# Results for crystals that contain gallium: band gaps

Below are calculated values of the band gaps for 11 crystals that contain gallium. The method is LDA+SOC, and the program is GPAW. Before these calculations, the structures were relaxed with PBE+D3(BJ). The column with the mean atomic mass is not a computed result. It is derived from the formula.

```
crystal            mean atomic mass (u)  band gap (eV)
GaTe (R3m)                        98.66          0.000
Ga2TeSe (Cm)                      86.50          0.000
GaInSe2 (P-6m2)                   85.62          0.173
GaInSe2 (P6_3mc)                  85.62          0.164
GaSe (P-6m2)                      74.35          0.543
GaSe (R3m)                        74.35          0.550
Ga3InSe3S (P3m1)                  74.12          0.461
Ga3InSe2S2 (P3m1)                 68.26          0.709
GaInS2 (P-6m2)                    62.17          0.767
GaS (R3m)                         50.89          1.349
Al3Ga5S8 (P3m1)                   42.88          1.115
```

Consider GaS 1.349 eV, GaSe (R3m) 0.550 eV, GaTe 0.000 eV. Only one element changes, going down its group. The band gap drops each time. Crystals with a higher mean atomic mass mostly have a smaller band gap. There are exceptions.

Compare GaSe (R3m) with Ga3InSe3S. The mean atomic mass is higher for GaSe (R3m) (74.35 u) than for Ga3InSe3S (74.12 u). Still, the band gap of GaSe (R3m) is larger, at 0.550 eV against 0.461 eV. Among the crystals, 5 contain sulfur. Their mean band gap is 0.880 eV, against 0.238 eV for the rest.